### Films with (110) faces, with calculated ionisation energy and band gap

VASP 6.6.1 was used to calculate the ionisation energy and band gap of 7 films with (110) faces with PBE, and the results were entered in the table. The geometries used here came from an earlier relaxation with PBEsol.

```
crystal       crystal structure             film  ionisation energy (eV)  band gap (eV)
Sn(110)                 diamond  6.9 Å, H-capped                   4.619          0.846
GaCuSe2(110)              I-42d            9.9 Å                   5.145          1.044
CsBr(110)             CsCl type            9.0 Å                   5.151          3.880
GaInP2(110)               I-42d            6.0 Å                   5.294          0.593
CaCl2(110)             fluorite            4.7 Å                   6.634          4.763
BeO(110)               P4_2/mnm           11.4 Å                   7.139          5.448
HfSiO4(110)            I4_1/amd            4.6 Å                   7.835          4.035
```

HfSiO4(110) showed the highest ionisation energy in the table (7.835 eV), while the lowest ionisation energy, 4.619 eV, was found for Sn(110). Crystals with a larger band gap tended to have a higher ionisation energy as well. Not every crystal followed this tendency. GaCuSe2(110), with a band gap of 1.044 eV, had a larger band gap than GaInP2(110) (0.593 eV), yet its ionisation energy of 5.145 eV was lower than the 5.294 eV of GaInP2(110).